## Table of Fermi velocities: crystals of three elements

Using FLEUR, the Fermi velocities of 16 crystals of three elements were calculated with LDA (VWN). The results are set out in the table below. The geometries were not relaxed with the method used here but beforehand with PBE. The mean atomic mass is not a result of the calculations. It follows directly from the chemical formula.

```
crystal  structure  mean Fermi velocity (×10⁵ m/s)  mean atomic mass (u)
EuZnSe2       R-3m                           1.348                    94
AlCuAg        I4mm                          10.775                    66
Al2CoCu    Heusler                           5.512                    44
FePdRh2       P4mm                           2.671                    92
ZrRuN2       P-3m1                           2.205                    55
TaNbTc2    Heusler                           5.118                   117
Au2PdSn      F-43m                           9.089                   155
HgAsSe2       R-3m                           6.979                   108
TaVC2         R-3m                           4.786                    64
MnGaCo2    Heusler                           1.853                    61
Al2NiPt       Pmmm                           7.508                    77
AlFeCo2    Heusler                           5.243                    50
MnCo2Sb    Heusler                           3.091                    74
InFeCo2    Heusler                           4.898                    72
Hf2CuPt     P4/mmm                           3.491                   154
NbSiC2         R3m                           3.338                    36
```

The highest Fermi velocity in the table belongs to AlCuAg, at 10.775 ×10⁵ m/s, and the lowest to EuZnSe2, at 1.348 ×10⁵ m/s. The Fermi velocity and the mean atomic mass of these crystals do not appear to be related in any clear way. Among the crystals listed, 4 contain aluminium. Their Fermi velocity averages 7.260 ×10⁵ m/s, compared with 4.072 ×10⁵ m/s for the others.